### Point defects in crystals that contain tantalum, gap between filled and empty levels, maximum atomic spin moment, change in volume per atom and distance to the site's neighbours

Data: gap between filled and empty levels, maximum atomic spin moment, change in volume per atom and distance to the site's neighbours of 9 point defects in crystals that contain tantalum, each value calculated in the unnamed plane-wave code with PBE.

```
crystal      crystal structure                      defect  gap between filled and empty levels (eV)  max. spin moment of an atom (μB)  change in volume (%)  mean distance to neighbours (Å)
YScTa2O8                    P2  Zr-doped, cell of 48 atoms                                      0.00                             0.098                   0.2                           2.1551
TaAlN2O                     Cc   W-doped, cell of 30 atoms                                      0.50                             0.224                  -0.2                           1.8992
Ta2O5                     Cmmm                        2% N                                      0.82                             0.509                   0.2                           2.0881
YTaO4                     P2/c                     3.12% N                                      0.81                             0.544                   0.4                           1.9523
Lu2TaNbO8                   P2  Br-doped, cell of 24 atoms                                      0.34                             0.368                  12.5                           2.6053
ScTaO4                    C2/c  Ti-doped, cell of 24 atoms                                      0.20                             0.681                  -0.2                           2.2727
TaNbAl2N4O2                 P1                       25% C                                      0.80                             0.397                   3.9                           1.9912
TaNb2BiO10                Amm2  Sn-doped, cell of 28 atoms                                      0.00                             0.157                   2.7                           2.0154
LaYTa2O8                    C2  Zr-doped, cell of 48 atoms                                      0.05                             0.296                  -1.1                           2.3297
```

A larger maximum atomic spin moment generally goes with a larger gap between filled and empty levels. Compare Ti-doped ScTaO4 with TaNbAl2N4O2 with 25% C: the maximum atomic spin moment is 0.681 μB and 0.397 μB, so Ti-doped ScTaO4 has the larger maximum atomic spin moment. The gap between filled and empty levels of Ti-doped ScTaO4 (0.20 eV) is nevertheless smaller than that of TaNbAl2N4O2 with 25% C (0.80 eV).